# Results for carbon vacancies: maximum shift of a host atom and outward shift of the neighbours

The maximum shift of a host atom and outward shift of the neighbours in this table rest on calculations with GFN1-xTB in tblite and cover 9 carbon vacancies.

```
crystal     crystal structure                                                               defect  max. shift of a host atom (Å)  mean outward shift of neighbours (Å)
Ti2CN                  P4/mmm                                          C vacancy, cell of 31 atoms                          0.021                                 −0.02
TiC                 rock salt                                          C vacancy, cell of 31 atoms                          0.025                                  0.02
Si2GeC3                  P3m1                  C vacancy (next to 3 Ge and 1 Si), cell of 23 atoms                          0.068                                 −0.05
Si2Ge3C3                 P3m1                            C vacancy (site 1 of 3), cell of 31 atoms                          0.248                                  0.25
TaSi4C5                  P3m1                            C vacancy (site 1 of 5), cell of 39 atoms                          0.307                                 −0.06
Si4SnC5                   R3m                            C vacancy (site 4 of 5), cell of 39 atoms                          0.487                                  0.00
Si5SnC6                  P3m1                            C vacancy (site 2 of 6), cell of 47 atoms                          0.637                                 −0.18
Si3Ge2SnC2               P3m1                  C vacancy (next to 3 Si and 1 Sn), cell of 31 atoms                          0.792                                 −0.11
Si2GeC                   P3m1  C vacancy, +2% biaxial strain in the (0001) plane, cell of 35 atoms                          1.341                                 −0.27
```

No crystal here exceeds the C vacancy in Si2GeC in maximum shift of a host atom (1.341 Å), and none falls below the C vacancy in Ti2CN (0.021 Å). The table shows a tendency for the maximum shift of a host atom to be smaller when the outward shift of the neighbours is larger. Against the trend, the maximum shift of a host atom of the C vacancy in Si2Ge3C3 is larger than that of the C vacancy in Ti2CN, 0.248 Å against 0.021 Å, although its outward shift of the neighbours is larger, 0.25 Å against −0.02 Å. A further exception involves the C vacancy in Si4SnC5 and the C vacancy in Si2GeC3: the C vacancy in Si4SnC5 has the larger outward shift of the neighbours (0.00 Å against −0.05 Å), yet its maximum shift of a host atom of 0.487 Å is larger than the 0.068 Å of the C vacancy in Si2GeC3.